**Computed maximum zone-centre phonon frequency without LO shift, minimum optical phonon frequency and effective electron mass: crystals of two elements**

We calculated the maximum zone-centre phonon frequency without LO shift, minimum optical phonon frequency and effective electron mass for 14 crystals of two elements and collected the results in the table below. The method was r2SCAN, and the program was VASP 6.6.1.

<table>
<tr><th>crystal</th><th>structure</th><th>max. phonon at Γ, no LO shift (cm⁻¹)</th><th>min. optical phonon at Γ (cm⁻¹)</th><th>electron mass (mₑ)</th></tr>
<tr><td>Si9C</td><td>I-4</td><td>688.2</td><td>201.0</td><td>0.266</td></tr>
<tr><td>NiP2</td><td>C2/c</td><td>469.8</td><td>121.1</td><td>0.190</td></tr>
<tr><td>HfO2</td><td>I4_1/amd</td><td>666.5</td><td>120.6</td><td>0.612</td></tr>
<tr><td>InF3</td><td>R-3c</td><td>593.3</td><td>118.4</td><td>0.499</td></tr>
<tr><td>AlP</td><td>wurtzite</td><td>439.4</td><td>112.6</td><td>0.321</td></tr>
<tr><td>SnO2</td><td>Pa-3</td><td>656.4</td><td>109.8</td><td>0.173</td></tr>
<tr><td>GeTe</td><td>R3m</td><td>156.8</td><td>105.9</td><td>0.190</td></tr>
<tr><td>HfO2</td><td>P4_2/mnm</td><td>813.2</td><td>100.4</td><td>0.766</td></tr>
<tr><td>Si5Sn</td><td>I-4m2</td><td>482.6</td><td>93.2</td><td>0.284</td></tr>
<tr><td>WO3</td><td>Cmcm</td><td>1008.4</td><td>71.4</td><td>0.384</td></tr>
<tr><td>SnS2</td><td>Fd-3m</td><td>322.4</td><td>63.9</td><td>0.423</td></tr>
<tr><td>Sn3As4</td><td>P-43m</td><td>224.0</td><td>59.0</td><td>0.140</td></tr>
<tr><td>K3Bi</td><td>Fm-3m</td><td>112.2</td><td>55.9</td><td>0.103</td></tr>
<tr><td>Rb3Sb</td><td>P6_3/mmc</td><td>93.2</td><td>30.8</td><td>0.152</td></tr>
</table>

The largest effective electron mass in the table belonged to HfO2 (P4_2/mnm), with 0.766 mₑ, and the smallest to K3Bi, with 0.103 mₑ. The maximum zone-centre phonon frequency without LO shift and the effective electron mass tended to move together. Crystals whose maximum zone-centre phonon frequency without LO shift was higher mostly had an effective electron mass that was larger. Not all crystals followed this. Compared with SnS2, SnO2 had a higher maximum zone-centre phonon frequency without LO shift, 656.4 cm⁻¹ against 322.4 cm⁻¹, and still a smaller effective electron mass, 0.173 mₑ against 0.423 mₑ. Averaged over the 4 crystals that contain oxygen, the effective electron mass was 0.484 mₑ. Averaged over the others, it was 0.257 mₑ. Two crystals with nearly equal maximum zone-centre phonon frequency without LO shift were HfO2 (I4_1/amd) and SnO2 (666.5 cm⁻¹ and 656.4 cm⁻¹). Even so, the effective electron mass of HfO2 (I4_1/amd) was 0.612 mₑ and that of SnO2 was 0.173 mₑ.